## Calculated band gap, electron affinity and ionisation energy of films with (010) faces

For 6 films with (010) faces, we calculated the band gap, electron affinity and ionisation energy using AM05 as implemented in SIESTA 5.4.2, and the results are collected here. All structures had been relaxed with r2SCAN before these calculations.

\begin{tabular}{lrrrrr}
\hline
crystal & crystal structure & film & band gap (eV) & electron affinity (eV) & ionisation energy (eV) \\
\hline
LiBO2(010) & P2\_1/c & 8.7 Å & 5.7 & 0.70 & 6.38 \\
Y2Si2O7(010) & P2\_1/c & 10.8 Å & 4.4 & 1.81 & 6.17 \\
Si2Ge3Sn(010) & Imm2 & 18.2 Å, H-capped & 0.6 & 3.40 & 3.98 \\
Al4GaSb5(010) & Imm2 & 10.9 Å & 0.6 & 3.98 & 4.58 \\
Ta2O5(010) & Pmmn & 13.0 Å & 0.9 & 4.53 & 5.41 \\
OsP2(010) & Pnnm & 11.8 Å & 0.5 & 4.69 & 5.23 \\
\hline
\end{tabular}

At the two ends of the electron affinity range sit OsP2(010), with 4.69 eV, and LiBO2(010), with 0.70 eV. Crystals with a larger electron affinity tend to have a smaller band gap. Ta2O5(010) and Si2Ge3Sn(010) go against this trend: Ta2O5(010) has the larger electron affinity of the two (4.53 eV against 3.40 eV), yet its band gap is larger (0.9 eV against 0.6 eV). The 3 crystals that contain oxygen have a mean electron affinity of 2.35 eV, compared with 4.02 eV for the rest.